Crystals that contain aluminium and their densities of states near the Fermi level

Here are 10 crystals that contain aluminium. The columns show densities of states near the Fermi level. These are calculated values. The method is r2SCAN+D4, and the program is VASP. The geometries were not relaxed in this step. They had been relaxed with r2SCAN before. The mean atomic mass is known from the formula alone. The calculations do not produce it.

<table>
<tr><th>crystal</th><th>structure</th><th>DOS within 0.2 eV of the Fermi level (states/eV per atom)</th><th>mean atomic mass (u)</th></tr>
<tr><td>Al3AsN2</td><td>I-4m2</td><td>0.05</td><td>30.65</td></tr>
<tr><td>AlCu</td><td>C2/m</td><td>0.19</td><td>45.26</td></tr>
<tr><td>AlCu</td><td>WC type</td><td>0.22</td><td>45.26</td></tr>
<tr><td>Al3Ag2</td><td>P-3m1</td><td>0.28</td><td>59.34</td></tr>
<tr><td>Al3Cu2Ag</td><td>P2/m</td><td>0.29</td><td>52.65</td></tr>
<tr><td>AlInAs2</td><td>P-3m1</td><td>0.32</td><td>72.91</td></tr>
<tr><td>AlGa2Sb3</td><td>C2/m</td><td>0.33</td><td>88.62</td></tr>
<tr><td>Al5Hg</td><td>P-6m2</td><td>0.39</td><td>55.92</td></tr>
<tr><td>Al2Au2C3</td><td>R3m</td><td>0.39</td><td>69.13</td></tr>
<tr><td>InAlSb2</td><td>Amm2</td><td>0.42</td><td>96.33</td></tr>
</table>

Compare the density of states near the Fermi level with the mean atomic mass. Crystals with a higher density of states near the Fermi level mostly have a higher mean atomic mass too. This is a tendency, not a rule. Not every pair fits. Al5Hg has the higher density of states near the Fermi level, 0.39 states/eV per atom compared with 0.32 states/eV per atom for AlInAs2. Its mean atomic mass, 55.92 u, is lower than the 72.91 u of AlInAs2. InAlSb2 has the highest density of states near the Fermi level in the table, at 0.42 states/eV per atom. Al3AsN2 has the lowest, at 0.05 states/eV per atom.